Shear modulus, elastic constant C44 and mean nearest-neighbour distance for a set of crystals that contain silicon

For 6 crystals that contain silicon, the shear modulus, elastic constant C44 and mean nearest-neighbour distance were calculated with PBE in GPAW, and the results are collected in the table.

| crystal | shear modulus (GPa) | C44 (GPa) | mean nearest-neighbour distance (Å) |
|---|---|---|---|
| GeSiO3 (cubic perovskite) | 129.5 | 182.95 | 1.958 |
| TiNiSi (half-Heusler) | 93.7 | 103.32 | 2.415 |
| Fe3Si (Fm-3m) | 91.1 | 145.14 | 2.435 |
| Si3C (P-4m2) | 79.9 | 111.36 | 2.072 |
| Si2Ge (P-3m1) | 57.3 | 51.72 | 2.391 |
| HfSiC2 (P3m1) | 50.2 | 14.92 | 1.997 |

There is no obvious connection here between the mean nearest-neighbour distance and the shear modulus.